### A table of films that contain nitrogen with their electron affinity and band gap

In this exercise we examine 10 films that contain nitrogen. The table reports their electron affinity and band gap, each calculated with WC as implemented in GPAW. It should be mentioned that the crystal structures had been relaxed with PBEsol before these values were calculated.

| crystal | crystal structure | film | electron affinity (eV) | band gap (eV) |
|---|---|---|---|---|
| AlBN2(11-20) | P3m1 | 7.1 Å | 2.49 | 2.5 |
| Sc3Al2N5(001) | – | 11 Å, Al at the surface | 5.16 | 0.2 |
| AlGaPN(010) | Cm | 3.5 Å | 2.79 | 2.9 |
| In2AsN(11-20) | R3m | 3.9 Å | 3.64 | 1.5 |
| GaInN2(010) | – | 12 Å, In at the surface | 4.61 | 0.6 |
| Sc2AlN3(001) | Immm | 18.3 Å | 2.72 | 0.6 |
| In3SbPN(11-20) | P3m1 | 8.1 Å | 4.31 | 0.2 |
| GaAlN2(11-20) | R3m | 9.4 Å | 3.65 | 2.1 |
| B3P2N(110) | – | 10 Å, N at the surface | 4.25 | 0.7 |
| BN(110) | zinc blende | 12.7 Å | 4.14 | 2.4 |

The band gap and the electron affinity tend to move in opposite directions: where the band gap is larger, the electron affinity is mostly smaller. The tendency does not hold in every case. Compare BN(110) and Sc2AlN3(001): the former has the larger band gap (2.4 eV against 0.6 eV), but its electron affinity is larger (4.14 eV against 2.72 eV).